**Table of films that contain silver with work function and density of states near the Fermi level**

The table lists work function and density of states near the Fermi level for 8 films that contain silver. I calculated all values with PBEsol in CP2K. I relaxed all crystal structures with PBE before these calculations.

<table>
<tr><th>crystal</th><th>crystal structure</th><th>film</th><th>work function (eV)</th><th>DOS within 0.2 eV of the Fermi level (states/eV per atom)</th></tr>
<tr><td>ZnAgPt2(110)</td><td>P4/mmm</td><td>6.1 Å</td><td>5.1</td><td>0.58</td></tr>
<tr><td>Ag2W3(110)</td><td>–</td><td>11 Å, Ag at the surface</td><td>4.7</td><td>0.67</td></tr>
<tr><td>AgPt(10-10)</td><td>R-3m</td><td>5.7 Å</td><td>5.1</td><td>0.70</td></tr>
<tr><td>BaAgRhAs2(100)</td><td>I-4m2</td><td>4.4 Å</td><td>4.3</td><td>0.55</td></tr>
<tr><td>CoAgSi2(010)</td><td>Pmn2_1</td><td>13.0 Å</td><td>5.1</td><td>0.61</td></tr>
<tr><td>In4NiAg(100)</td><td>I422</td><td>6.8 Å</td><td>4.2</td><td>0.49</td></tr>
<tr><td>CuAg2Sn(100)</td><td>Pmn2_1</td><td>9.5 Å</td><td>4.6</td><td>0.24</td></tr>
<tr><td>LiAg(10-10)</td><td>R-3m</td><td>6.8 Å</td><td>3.4</td><td>0.33</td></tr>
</table>

A larger work function tends to go with a higher density of states near the Fermi level, though not in every case. One exception: ZnAgPt2(110) has a larger work function than Ag2W3(110), 5.1 eV against 4.7 eV, but its density of states near the Fermi level is lower, 0.58 states/eV per atom against 0.67 states/eV per atom. A further case is CuAg2Sn(100) and In4NiAg(100). CuAg2Sn(100) has a larger work function than In4NiAg(100) (4.6 eV vs. 4.2 eV), while its density of states near the Fermi level is lower (0.24 states/eV per atom vs. 0.49 states/eV per atom). AgPt(10-10) has the highest density of states near the Fermi level in the table, 0.70 states/eV per atom. CuAg2Sn(100) has the lowest, 0.24 states/eV per atom.